None of the numbers below were measured. The formation energy, density of states near the Fermi level, Fermi velocity and minimum optical phonon frequency of these 9 crystals that contain aluminium were calculated with PBEsol in GPAW 26.7.0.

| crystal | formation energy (eV/atom) | DOS within 0.2 eV of the Fermi level (states/eV per atom) | mean Fermi velocity (×10⁵ m/s) | min. optical phonon at Γ (cm⁻¹) |
|---|---|---|---|---|
| AlAu2 (I4/mmm) | -0.36 | 0.24 | 11.61 | 92 |
| Al2CuPt (P4/mmm) | -0.60 | 0.25 | 10.55 | 97 |
| Al2PtIr (P4/mmm) | -0.89 | 0.40 | 5.42 | 93 |
| AlHg (WC type) | 0.13 | 0.41 | 12.99 | 72 |
| BaAlGe (P-6m2) | -0.49 | 0.55 | 4.48 | 56 |
| TiAl2W (P4/mmm) | -0.14 | 0.67 | 3.44 | 114 |
| Ti2AlGa (Cmmm) | -0.46 | 0.83 | 3.28 | 128 |
| Ti2AlIr (P4/mmm) | -0.56 | 1.01 | 3.10 | 131 |
| AlCoCuRu (F-43m) | -0.07 | 1.17 | 2.71 | 178 |

No crystal in the table exceeds the minimum optical phonon frequency of AlCoCuRu, at 178 cm⁻¹, and none falls below that of BaAlGe, at 56 cm⁻¹. The minimum optical phonon frequency generally moves against the Fermi velocity. Crystals with a higher Fermi velocity mostly show a lower minimum optical phonon frequency, even if not all of them do. Compare AlAu2 with BaAlGe. AlAu2 has a higher Fermi velocity, 11.61 ×10⁵ m/s against 4.48 ×10⁵ m/s, and still its minimum optical phonon frequency, at 92 cm⁻¹, is higher than that of BaAlGe, at 56 cm⁻¹.